### Densities of states near the Fermi level of crystals that contain niobium

For 7 crystals that contain niobium, the densities of states near the Fermi level were calculated with PBE using GPAW. The values are given below. All structures were relaxed with PBEsol before these calculations were carried out. The mean atomic mass in the table is not a result of the calculations but follows directly from the formula.

```
crystal             mean atomic mass (u)  DOS within 0.2 eV of the Fermi level (states/eV per atom)
Zr3Nb3SnSb (R3)                     99.1                                                      1.355
NbRu (Cmmm)                         97.0                                                      1.208
NbMo (R-3m)                         94.4                                                      0.897
Ta2NbC3 (I4/mmm)                    81.8                                                      0.281
Nb3WC2 (Cm)                         81.1                                                      0.392
NbSe2F (P4/mmm)                     67.5                                                      0.392
NbFeSn2O6 (P4/mmm)                  48.2                                                      0.344
```

Density of states near the Fermi level and mean atomic mass follow each other loosely: the crystals with a higher density of states near the Fermi level are mostly those with a higher mean atomic mass. Exceptions exist, such as NbSe2F compared with Ta2NbC3. The density of states near the Fermi level of NbSe2F (0.392 states/eV per atom) is higher than that of Ta2NbC3 (0.281 states/eV per atom), but its mean atomic mass (67.5 u) is lower than 81.8 u. The highest density of states near the Fermi level in the table is found for Zr3Nb3SnSb (1.355 states/eV per atom), and the lowest density of states near the Fermi level for Ta2NbC3 (0.281 states/eV per atom).